# Worked example: transverse speed of sound, elastic constant C13 and elastic constant C33 of crystals of space group I-4m2

The table below lists the transverse speed of sound, elastic constant C13 and elastic constant C33 of 11 crystals of space group I-4m2. All values were calculated with MACE-MPA-0 in MACE 0.3.16.

| crystal | transverse speed of sound (km/s) | C13 (GPa) | C33 (GPa) |
|---|---|---|---|
| CuAg2Sn | 1.21 | 68 | 86.5 |
| Ga2InAs2P | 2.50 | 52 | 96.3 |
| Si3GeSn2 | 2.55 | 55 | 98.5 |
| NbMnN | 3.30 | 62 | 118.7 |
| ThGaSi | 2.63 | 69 | 179.6 |
| MnMoN | 3.44 | 60 | 210.0 |
| FeCoPt2 | 2.39 | 172 | 325.4 |
| LaTaGe2O8 | 3.18 | 127 | 395.7 |
| LaNbSiGeO8 | 2.71 | 106 | 440.0 |
| ScNbSi2O8 | 4.59 | 141 | 445.3 |
| LuNbSi2O8 | 3.98 | 132 | 450.2 |

For ScNbSi2O8, the transverse speed of sound is highest in the table, at 4.59 km/s. For CuAg2Sn, it is lowest, at 1.21 km/s. When the crystals are compared in pairs, the one with the higher transverse speed of sound usually also has the higher elastic constant C33. Not all crystals follow the trend, as NbMnN and FeCoPt2 show. The transverse speed of sound is higher for NbMnN (3.30 km/s versus 2.39 km/s), but the elastic constant C33 of NbMnN, 118.7 GPa, is lower than that of FeCoPt2, 325.4 GPa. For the 4 crystals that contain niobium, the transverse speed of sound averages 3.65 km/s. The remaining crystals average 2.56 km/s.